# Values of change in volume per atom and distance to the site's neighbours for a set of point defects in crystals that contain tin

This table lists the change in volume per atom and distance to the site's neighbours of 16 point defects in crystals that contain tin. All values were calculated with PBEsol in VASP 6.6.1.

| crystal | crystal structure | defect | change in volume (%) | mean distance to neighbours (Å) |
|---|---|---|---|---|
| Sn4Se5S3 | Cm | Sb-doped, cell of 24 atoms | 0.0 | 2.97 |
| Ge5Sn3 | Pmc2_1 | 10% As | 1.1 | 2.58 |
| SiGe3Sn4 | P3m1 | 25% In, +3% biaxial strain in the (0001) plane | 0.7 | 2.72 |
| ZnCdCu4Sn2S8 | P-42m | Bi-doped, cell of 32 atoms | 1.4 | 2.62 |
| Au5Sn | R32 | Pb-doped, cell of 24 atoms | 1.0 | 2.99 |
| CuAg4AuSn4 | Pm | 25% Pb | 1.6 | 3.13 |
| Si3Ge3SnC | Pm | 8.33% As | 0.3 | 2.49 |
| Cu2ZnSnSe4 | I-4 | V-doped, cell of 32 atoms | -2.0 | 2.38 |
| Ti3Sn | P6_3/mmc | Pb-doped, cell of 24 atoms | 0.5 | 2.95 |
| SnPb4Se5 | R-3m | 25% Sb | -2.0 | 2.92 |
| Cu2ZnSnS4 | I-4 | 12.5% Cl | 3.1 | 2.59 |
| Sn4PbTe4Se | I4/mmm | 25% Sb | -2.0 | 3.08 |
| Co3Sn2S2 | R-3m | Al-doped, cell of 28 atoms | -1.6 | 2.61 |
| Si3SnO8 | Cmmm | Ge-doped, cell of 24 atoms | 2.3 | 1.89 |
| SnC | Pnnm | 12.5% As | -2.0 | 2.12 |
| NiCuAgSn | F-43m | Bi-doped, cell of 32 atoms | 1.2 | 2.75 |

In this table, knowing the change in volume per atom of a crystal tells you little about its distance to the site's neighbours. The two are not clearly linked. The mean change in volume per atom is -1.5 % for the 4 crystals that contain selenium. It is 0.8 % for the others in the table.